# Calculated defect formation energy and maximum gap near the Fermi level of hydrogen interstitials

The table lists the defect formation energy and maximum gap near the Fermi level of 10 hydrogen interstitials, calculated with PBE in VASP 6.6.1.

```
crystal     crystal structure                            defect  defect formation energy (eV)  max. gap near the Fermi level (eV)
Mg2Zn2CdO5                R3m  H interstitial, cell of 31 atoms                          0.18                                 0.7
Al2GaP3                  Imm2  H interstitial, cell of 31 atoms                          1.81                                 1.2
CaWO4                  I4_1/a  H interstitial, cell of 25 atoms                          1.90                                 3.4
BaSrTi2O6              P4/mmm  H interstitial, cell of 31 atoms                          2.66                                 2.0
SiC                  wurtzite  H interstitial, cell of 49 atoms                          2.92                                 2.0
GaP                      R-3m  H interstitial, cell of 29 atoms                          1.27                                 1.0
RbLuO2                   R-3m  H interstitial, cell of 29 atoms                          2.38                                 2.9
Mg3Zn5O8                   Pm  H interstitial, cell of 33 atoms                          1.56                                 1.4
Ga2O3                    R-3c  H interstitial, cell of 41 atoms                          1.96                                 2.3
PbClF                  P4/nmm  H interstitial, cell of 25 atoms                          2.77                                 3.5
```

- The defect formation energy ranges from 0.18 eV for the H interstitial in Mg2Zn2CdO5 to 2.92 eV for the H interstitial in SiC.
- As a tendency, the defect formation energy is higher in those crystals whose maximum gap near the Fermi level is larger.
- The tendency does not hold for the H interstitial in CaWO4 and the H interstitial in SiC. Although the H interstitial in CaWO4 has a larger maximum gap near the Fermi level (3.4 eV, compared with 2.0 eV), its defect formation energy is lower: 1.90 eV against 2.92 eV.

The defect energies apply to neutral defects, with atoms exchanged with the pure elements.